The table below gives the density of states near the Fermi level and mean nearest-neighbour distance of 10 crystals of space group P-6m2. All values were obtained from LDA calculations carried out in VASP 6.6.1. These calculations cannot establish whether every crystal considered here can actually be synthesised. Some are known only as hypothetical structures.

```
crystal     DOS within 0.2 eV of the Fermi level (states/eV per atom)  mean nearest-neighbour distance (Å)
Li2AgAuSn2                                                       0.27                                 2.77
VReTe2S2                                                         0.53                                 2.52
HfReSe2S2                                                        0.44                                 2.51
InNi6Sn                                                          0.99                                 2.50
Hf4AlGeC2                                                        0.36                                 2.40
NbAlMoC                                                          0.41                                 2.29
Ti4ZnPbN2                                                        0.59                                 2.26
Ti4AlGeC2                                                        0.38                                 2.25
TaW2N3                                                           0.40                                 2.18
HfNbCN                                                           0.38                                 2.14
```

For the crystals in the table, the density of states near the Fermi level and the mean nearest-neighbour distance appear to be unrelated.